For 8 hafnium-doped crystals, the table gives the substitution energy and distance to the site's neighbours that SevenNet yields at the SevenNet-0+D3(BJ) level.

\begin{tabular}{lrrrr}
\hline
crystal & crystal structure & defect & substitution energy (eV) & mean distance to neighbours (Å) \\
\hline
InAs & zinc blende & Hf-doped, cell of 54 atoms & -0.19 & 2.5642 \\
SnS2 & CdI2 type & Hf-doped, cell of 27 atoms & -3.50 & 2.5497 \\
TaNb2N3 & Cm & Hf-doped, cell of 36 atoms & -1.08 & 2.2346 \\
Y2AlGaO6 & R3 & Hf-doped, cell of 40 atoms & 0.14 & 2.1220 \\
YScTa2O8 & P2 & Hf-doped, cell of 48 atoms & 0.09 & 2.1126 \\
Sc2TaNbO8 & P2 & Hf-doped, cell of 24 atoms & 0.26 & 2.0902 \\
K2TaNbO6 & R3m & Hf-doped, cell of 40 atoms & -1.47 & 2.0823 \\
BaTiO3 & R3m & Hf-doped, cell of 35 atoms & -1.29 & 2.0427 \\
\hline
\end{tabular}

The distance to the site's neighbours ranges from 2.0427 Å for Hf-doped BaTiO3 to 2.5642 Å for Hf-doped InAs. The distance to the site's neighbours does not follow the substitution energy in any clear way here. The 5 crystals that contain oxygen have a mean distance to the site's neighbours of 2.0900 Å, the others one of 2.4495 Å.

Defect energies refer to neutral defects, with atoms exchanged with the pure elements.